The table below lists 8 crystals of the Cu3Au type together with their Debye temperature, bulk modulus, volume per atom and shear modulus, all of which were calculated with PBEsol in VASP.

| crystal | elastic Debye temperature (K) | bulk modulus (GPa) | volume per atom (Å³) | shear modulus (GPa) |
|---|---|---|---|---|
| LiLa3 | 143.43 | 27.8 | 31.180 | 10 |
| NaTl3 | 106.71 | 30.3 | 27.049 | 9 |
| FeRu3 | 556.53 | 296.2 | 12.667 | 181 |
| TaPt3 | 268.40 | 292.2 | 15.418 | 82 |
| NaPb3 | 130.70 | 38.8 | 28.504 | 13 |
| Zn3Ni | 345.95 | 136.1 | 12.470 | 49 |
| Pd3Ru | 390.72 | 237.8 | 14.202 | 99 |
| Ni3Tc | 444.87 | 236.8 | 11.300 | 90 |

Of all the crystals in the table, LiLa3 has the largest volume per atom, at 31.180 Å³, whereas Ni3Tc has the smallest volume per atom, at 11.300 Å³. On the whole, the volume per atom and the Debye temperature move in opposite directions: where the volume per atom is larger, the Debye temperature is mostly lower, with some exceptions. Compare LiLa3 with NaTl3: LiLa3 has the larger volume per atom, 31.180 Å³ against 27.049 Å³, while its Debye temperature of 143.43 K is higher than the 106.71 K of NaTl3. FeRu3 and Zn3Ni have nearly the same volume per atom, 12.667 Å³ and 12.470 Å³, yet their Debye temperature differs clearly, at 556.53 K and 345.95 K respectively.